# Calculated mean nearest-neighbour distance and density of crystals that contain indium

Runs with r2SCAN in GPAW give the mean nearest-neighbour distance and density of 13 crystals that contain indium shown below. The formula alone fixes the mean atomic mass, so no calculation enters that column.

| crystal | mean nearest-neighbour distance (Å) | density (g/cm³) | mean atomic mass (u) |
|---|---|---|---|
| InCuAgIr (Pmmm) | 2.744 | 12.7 | 119.6 |
| Y3InC (Pm-3m) | 2.660 | 5.5 | 78.7 |
| In4SbP3 (Amm2) | 2.589 | 5.0 | 84.2 |
| AlIn2BSb4 (Pmm2) | 2.531 | 5.4 | 94.3 |
| In5CuSe4S4 (Cmm2) | 2.463 | 4.9 | 77.3 |
| AlIn3P4 (Cm) | 2.458 | 4.2 | 61.9 |
| HfInN2 (P4/mmm) | 2.303 | 10.7 | 80.3 |
| ScInN2 (P4/mmm) | 2.286 | 6.5 | 46.9 |
| Al3InP3N (Pmm2) | 2.248 | 3.4 | 37.8 |
| LiInO (P4/mmm) | 2.158 | 5.7 | 45.9 |
| Sc2Al2InN5 (Imm2) | 2.117 | 5.2 | 32.9 |
| InCu3O2 (Pmma) | 1.938 | 6.0 | 56.2 |
| InCu7O4 (P2/m) | 1.899 | 6.1 | 52.0 |

- The mean nearest-neighbour distance is largest for InCuAgIr, at 2.744 Å, and smallest for InCu7O4, at 1.899 Å.
- A larger mean nearest-neighbour distance mostly goes with a higher mean atomic mass.
- Compare Al3InP3N with InCu3O2: the mean nearest-neighbour distance of Al3InP3N is larger at 2.248 Å (against 1.938 Å), but its mean atomic mass of 37.8 u is lower than the 56.2 u of InCu3O2.

Some of these crystals exist only on paper. Whether each can be made lies outside what these calculations show.